Defect formation energy and maximum gap near the Fermi level for a set of copper interstitials

The table lists the defect formation energy and maximum gap near the Fermi level of 9 copper interstitials. All values were calculated with r2SCAN+rVV10 in the unnamed code.

\begin{tabular}{lrrrr}
\hline
crystal & crystal structure & defect & defect formation energy (eV) & max. gap near the Fermi level (eV) \\
\hline
GeBi2Te4 & R-3m & Cu interstitial, cell of 29 atoms & 1.1 & 0.538 \\
Pb4TeSe3 & Pm-3m & Cu interstitial, cell of 33 atoms & 1.2 & 0.305 \\
Pb7TeSeS5 & R3m & Cu interstitial, cell of 43 atoms & 1.3 & 0.647 \\
AlInP2 & P-4m2 & Cu interstitial, cell of 33 atoms & 2.1 & 1.406 \\
Al4Ga3AsP6 & R3m & Cu interstitial, cell of 57 atoms & 2.1 & 1.003 \\
ScNbPb2O6 & Amm2 & Cu interstitial, cell of 31 atoms & 3.1 & 1.005 \\
Na2O & antifluorite & Cu interstitial, cell of 49 atoms & 3.7 & 2.032 \\
Cs2SiF6 & Fm-3m & Cu interstitial, cell of 37 atoms & 3.9 & 2.058 \\
LaOF & R-3m & Cu interstitial, cell of 25 atoms & 4.4 & 2.080 \\
\hline
\end{tabular}

Of all entries, the Cu interstitial in LaOF shows the largest maximum gap near the Fermi level (2.080 eV). The smallest maximum gap near the Fermi level belongs to the Cu interstitial in Pb4TeSe3 (0.305 eV). The defect formation energy and the maximum gap near the Fermi level tend to rise together. Some crystals do not follow this.

The Cu interstitial in Pb4TeSe3 has a higher defect formation energy than the Cu interstitial in GeBi2Te4, at 1.2 eV against 1.1 eV. Yet its maximum gap near the Fermi level is smaller, at 0.305 eV against 0.538 eV. The mean maximum gap near the Fermi level is 0.497 eV for the 3 crystals that contain tellurium. It is 1.597 eV for the remaining ones. Only neutral defects are considered. Their energies assume exchange of atoms with the pure elements.